The table below lists the maximum gap near the Fermi level and distance to the site's neighbours of 10 arsenic-doped crystals, all calculated with GFN1-xTB in tblite 0.8.0.

```
crystal   crystal structure                                                              defect  max. gap near the Fermi level (eV)  mean distance to neighbours (Å)
W4Se5S3                  Cm                                          As-doped, cell of 24 atoms                               0.746                           2.5455
WMoS4                   R3m  As-doped, +1% biaxial strain in the (0001) plane, cell of 24 atoms                               0.420                           2.5356
W3MoSe8                Pmm2                                          As-doped, cell of 24 atoms                               0.325                           2.5346
Si3Ge5                 P3m1                                          As-doped, cell of 72 atoms                               0.238                           2.5365
MoSeS                    Cm                                          As-doped, cell of 24 atoms                               0.669                           2.6092
W2SeS3                P-3m1                                          As-doped, cell of 36 atoms                               0.840                           2.5258
WMoSe2S2                  –                                   As-doped, sheet, cell of 36 atoms                               1.583                           2.5230
BP                 wurtzite                                          As-doped, cell of 36 atoms                               2.568                           2.0311
WS2                P6_3/mmc  As-doped, +3% biaxial strain in the (0001) plane, cell of 24 atoms                               0.558                           2.5220
Si7Ge                   R3m  As-doped, +1% biaxial strain in the (0001) plane, cell of 32 atoms                               0.205                           2.4707
```

No crystal here has a distance to the site's neighbours above that of As-doped MoSeS, 2.6092 Å, and none falls below that of As-doped BP, 2.0311 Å. The maximum gap near the Fermi level and the distance to the site's neighbours show no clear relation in this table. The 6 crystals that contain sulfur have a mean distance to the site's neighbours of 2.5435 Å, while the others average 2.3932 Å.